**Calculated distance to the site's neighbours and change in volume per atom of point defects in crystals that contain platinum**

Listed below are 8 point defects in crystals that contain platinum with their distance to the site's neighbours and change in volume per atom. All values were calculated with PBE in VASP 6.6.1.

```
crystal,crystal structure,defect,mean distance to neighbours (Å),change in volume (%)
NiPd2Pt5Si8,Pm,12.5% Ga,2.6367,0.82
TiPtSi2,Pmn2_1,25% Ge,2.6388,2.10
Al3Cu2PtIr2,Cmm2,"Zn-doped, cell of 32 atoms",2.7024,-0.05
AlPt3,I4/mcm,"Cd-doped, cell of 32 atoms",2.8527,1.20
PtIr3,Cmmm,"Zn-doped, cell of 32 atoms",2.7335,-0.35
Cs4PdPtC4,P-3m1,8.33% Ba,3.7373,-2.09
Fe6PdPt,P4/mmm,"Pb-doped, cell of 32 atoms",2.7250,1.24
Na2PtO3,Fddd,"Al-doped, cell of 24 atoms",1.9820,-2.45
```

The largest distance to the site's neighbours in the table is found for Cs4PdPtC4 with 8.33% Ba (3.7373 Å), and the smallest for Al-doped Na2PtO3 (1.9820 Å). When the crystals are compared by distance to the site's neighbours and by change in volume per atom, no clear connection between the two is found. The 3 crystals that contain palladium have a mean distance to the site's neighbours of 3.0330 Å, and the others one of 2.5819 Å.